## Calculated lattice parameter a and density for crystals with the cubic Laves structure

We consider 8 crystals with the cubic Laves structure. Their lattice parameter a and density were computed in VASP at the r2SCAN level and are listed below.

| crystal | a (Å) | density (g/cm³) |
|---|---|---|
| Sr2Y | 10.3716 | 3.1 |
| CsAl2 | 8.9202 | 3.5 |
| AsS2 | 7.5499 | 4.3 |
| In2B | 8.2755 | 5.6 |
| NbP2 | 7.0217 | 5.9 |
| MgCu2 | 6.9618 | 6.0 |
| TaSi2 | 6.8973 | 9.6 |
| CdRu2 | 7.2973 | 10.8 |

At the top of the range lies Sr2Y, with a lattice parameter a of 10.3716 Å. At the bottom lies TaSi2, with 6.8973 Å. On the whole, the density is lower where the lattice parameter a is larger. This is a tendency, not a law.

CdRu2 is an exception. Its lattice parameter a is larger than that of MgCu2 (7.2973 Å against 6.9618 Å). Yet its density, 10.8 g/cm³, is higher than that of MgCu2, 6.0 g/cm³. A similar lattice parameter a does not imply a similar density. For MgCu2 the values are 6.9618 Å and 6.0 g/cm³. For TaSi2 they are 6.8973 Å and 9.6 g/cm³.